## Crystals that contain rubidium, calculated maximum atomic spin moments

Calculations with HSE06 in VASP were carried out for 11 crystals that contain rubidium. The table lists the resulting maximum atomic spin moments. All calculations used structures previously relaxed at the PBEsol level. The mean atomic mass was not a result of the calculations. It followed from the chemical formula.

```
crystal          structure  mean atomic mass (u)  max. spin moment of an atom (μB)
RbMnSb              P4/nmm                    87                             4.298
RbFeCl4             P4/mmm                    47                             3.999
RbVCuN2              P-4m2                    46                             1.086
RbMnF3    cubic perovskite                    39                             4.608
Rb2MnF6              Fm-3m                    38                             2.892
Rb2KCrF6             Fm-3m                    38                             2.856
Rb2CrF6              Fm-3m                    37                             2.022
RbKMnF4               I4mm                    36                             4.633
RbFeF4              P4/mmm                    36                             4.316
RbKCrF6              F-43m                    32                             2.062
RbFeH4              P4/mmm                    24                             1.322
```

RbKMnF4 came out with the largest maximum atomic spin moment, 4.633 μB. At the other end, RbVCuN2 gave 1.086 μB. The data showed no consistent trend between the maximum atomic spin moment and the mean atomic mass.